9 crystals of space group P4mm with their density and mean nearest-neighbour distance, calculated with PBE in Quantum ESPRESSO. Unlike the other columns, mean atomic mass follows directly from the formula. The calculations leave open whether every crystal here can be made. Some are known only on paper.

| crystal | mean atomic mass (u) | density (g/cm³) | mean nearest-neighbour distance (Å) |
|---|---|---|---|
| CsTlICl | 125 | 4.3 | 3.27 |
| In2SbAs | 107 | 6.6 | 2.85 |
| LaZn2PC | 63 | 5.6 | 2.29 |
| ScBiO3 | 60 | 6.7 | 2.07 |
| HfTiCu2Si4 | 58 | 6.6 | 2.52 |
| LaMoN3 | 55 | 6.6 | 2.01 |
| SrCaAl7Ge | 39 | 3.0 | 2.76 |
| Mg2HfTiO6 | 37 | 4.5 | 1.93 |
| SrCaTi2O6 | 32 | 4.3 | 2.02 |

Mean nearest-neighbour distance ranges from 1.93 Å for Mg2HfTiO6 to 3.27 Å for CsTlICl. Mostly, a crystal with a larger mean nearest-neighbour distance also has a higher mean atomic mass. Against the trend, SrCaAl7Ge has a larger mean nearest-neighbour distance than ScBiO3, 2.76 Å against 2.07 Å, while its mean atomic mass of 39 u is lower than the 60 u of ScBiO3.